**Values of volume per atom and formation energy across crystals of three elements**

Below are calculated volume per atom and formation energy for 16 crystals of three elements. The method throughout is PBEsol, and the code is VASP. The mean atomic mass is not a calculated result. It follows directly from the formula.

| crystal | volume per atom (Å³) | formation energy (eV/atom) | mean atomic mass (u) |
|---|---|---|---|
| Hg3Te2Se (P3m1) | 32.73 | -0.144 | 156.0 |
| TiIr2W (Pmm2) | 14.74 | -0.512 | 154.0 |
| Ag5Au4Sn3 (P3m1) | 18.52 | -0.071 | 140.3 |
| GaIn4Sb5 (I-4) | 33.35 | -0.082 | 113.8 |
| Cd5Te3Se2 (R3m) | 31.76 | -0.435 | 110.3 |
| LiNbBr6 (R-3) | 27.10 | -1.167 | 72.4 |
| TaNb2N3 (Cmmm) | 10.50 | -1.167 | 68.1 |
| TaNbS5 (P2/m) | 25.64 | -0.634 | 62.0 |
| Cd2HgF6 (Immm) | 13.47 | -1.919 | 59.9 |
| LiFe6Ge4 (R-3m) | 12.23 | -0.228 | 57.5 |
| Zr6CN5 (C2/m) | 11.97 | -1.823 | 52.4 |
| Zn3Cd2O5 (Cm) | 13.40 | -1.281 | 50.1 |
| Li2BrCl (Fd-3m) | 18.01 | -1.767 | 32.3 |
| Ca3As2O8 (R-3m) | 12.58 | -2.330 | 30.6 |
| MgZnO2 (Pmmm) | 9.55 | -2.105 | 30.4 |
| LiZnH2 (P4/mmm) | 8.95 | -0.037 | 18.6 |

Of all the entries, GaIn4Sb5 has the largest volume per atom, at 33.35 Å³, and LiZnH2 has the smallest, at 8.95 Å³. On the whole, the volume per atom goes up as the mean atomic mass goes up. Expect some exceptions. Take TaNb2N3 (mean atomic mass 68.1 u, volume per atom 10.50 Å³) and Li2BrCl (mean atomic mass 32.3 u, volume per atom 18.01 Å³). The first has the higher mean atomic mass, but its volume per atom is smaller, which goes against the trend. For Hg3Te2Se the mean atomic mass is 156.0 u and the volume per atom is 32.73 Å³. For TiIr2W the mean atomic mass is almost the same, 154.0 u, but the volume per atom is 14.74 Å³.